Here are formation energy, volume per atom and effective electron mass for 7 crystals of three elements. The calculations used PBE and were carried out in CP2K 2026.2.

| crystal | structure | formation energy (eV/atom) | volume per atom (Å³) | electron mass (mₑ) |
|---|---|---|---|---|
| Zr3Hf2O10 | R-3m | -3.44 | 10.98 | 1.08 |
| ZrTiO4 | R-3m | -3.04 | 10.36 | 1.00 |
| TaVO5 | P2_1/m | -2.59 | 13.14 | 2.38 |
| Sc2InN3 | P-3m1 | -1.21 | 12.06 | 0.52 |
| K2PtBr6 | Fm-3m | -1.10 | 32.88 | 0.50 |
| ZnTeO4 | F-43m | -0.58 | 27.87 | 0.23 |
| Sn2TeS3 | C2 | -0.24 | 33.81 | 0.36 |

The volume per atom ranges from 10.36 Å³ for ZrTiO4 to 33.81 Å³ for Sn2TeS3. Crystals with a larger volume per atom mostly have a higher formation energy as well. Zr3Hf2O10 and ZrTiO4 are one exception to this. The volume per atom of Zr3Hf2O10 is larger (10.98 Å³ against 10.36 Å³). Its formation energy is lower (-3.44 eV/atom against -3.04 eV/atom). For the 4 crystals that contain oxygen, the volume per atom averages 15.59 Å³. For all others it averages 26.25 Å³.